**Computed density of states near the Fermi level and outward shift of the neighbours for silicon vacancies**

Listed here are 12 silicon vacancies together with their density of states near the Fermi level and outward shift of the neighbours, which were computed with PBE using the unnamed plane-wave code.

```
crystal       crystal structure                                                           defect  DOS within 0.4 eV of the Fermi level (states/eV per atom)  mean outward shift of neighbours (Å)
Ti3WSi3Ge                    Pm  Si vacancy (next to 4 Ge, 2 Si, 4 Ti and 2 W), cell of 31 atoms                                                      0.714                                  −0.1
V2Si3C5                    P3m1                       Si vacancy (site 2 of 3), cell of 39 atoms                                                      0.437                                   0.2
WMoSi2Ge2                    Cm        Si vacancy (next to 5 Ge, 3 Mo and 2 W), cell of 35 atoms                                                      0.332                                   0.0
Ni3Pt5Si6Ge2                 Pm                       Si vacancy (site 6 of 6), cell of 31 atoms                                                      0.277                                   0.0
TiSi                       Pnma                                     Si vacancy, cell of 31 atoms                                                      0.575                                   0.0
Ni2Si              antifluorite                                     Si vacancy, cell of 23 atoms                                                      0.439                                  −0.1
W2Si3Ge                    Amm2        Si vacancy (next to 3 Ge, 2 Si and 5 W), cell of 35 atoms                                                      0.296                                   0.0
Si4GeSn3                     Cm                       Si vacancy (site 2 of 3), cell of 31 atoms                                                      0.203                                  −0.2
ZrTiSi2                  Pmn2_1       Si vacancy (next to 2 Si, 3 Ti and 4 Zr), cell of 31 atoms                                                      0.520                                   0.0
Si3GeSn2C4                 P3m1                       Si vacancy (next to 4 C), cell of 39 atoms                                                      0.141                                   0.3
Si9C                      I-4m2                       Si vacancy (site 5 of 5), cell of 49 atoms                                                      0.061                                  −0.4
HfMoSi2C4                  P3m1                       Si vacancy (site 1 of 2), cell of 31 atoms                                                      0.371                                   0.3
```

The density of states near the Fermi level is highest for the Si vacancy in Ti3WSi3Ge, at 0.714 states/eV per atom, and lowest for the Si vacancy in Si9C, at 0.061 states/eV per atom. The density of states near the Fermi level and the outward shift of the neighbours show no clear relation to each other in this table.